The table below lists the formation energy and volume per atom of 15 crystals of space group R3m that contain sulfur, calculated with PET-OMat-S in UPET 0.3.1. The mean atomic mass was not a result of the calculations. It follows from the formula.

```
crystal      mean atomic mass (u)  formation energy (eV/atom)  volume per atom (Å³)
Hg3Pb5Se4S4                 130.1                     -0.3080                 34.24
Hg5TeSe2S2                  135.3                     -0.1398                 30.45
Cd5TeSeS3                    86.5                     -0.5774                 28.76
Zn3Hg5Se7S                  111.5                     -0.3527                 27.54
Sn4Se7S                      88.3                     -0.3481                 27.36
Cd5SeS4                      76.9                     -0.6388                 26.88
MnAlSbS                      58.9                     -0.3076                 25.85
MgCdS2                       50.2                     -1.0296                 24.60
Mg5Se2S3                     37.6                     -1.3463                 24.58
Ga4CdAs4S                    72.3                     -0.3899                 24.25
Zn5Se4S                      67.5                     -0.7257                 22.92
Al3AsS3                      36.0                     -0.0882                 21.16
ZrAgS2                       65.8                     -0.9681                 19.56
CrCuS2                       44.9                     -0.5292                 16.45
NiS                          45.4                     -0.3527                 13.77
```

Crystals with a larger volume per atom mostly had a higher mean atomic mass as well, though not in every case. Comparing Mg5Se2S3 with ZrAgS2 gave an exception. Mg5Se2S3 had a larger volume per atom, 24.58 Å³ against 19.56 Å³, and still a mean atomic mass that was lower, 37.6 u against 65.8 u. We saw the same kind of deviation for MnAlSbS and Ga4CdAs4S. Here MnAlSbS showed the larger volume per atom (25.85 Å³, compared with 24.25 Å³ for Ga4CdAs4S), but the mean atomic mass computed for MnAlSbS, 58.9 u, was lower than the 72.3 u computed for Ga4CdAs4S. The 3 crystals that contain mercury had a mean volume per atom of 30.74 Å³, the others one of 23.01 Å³.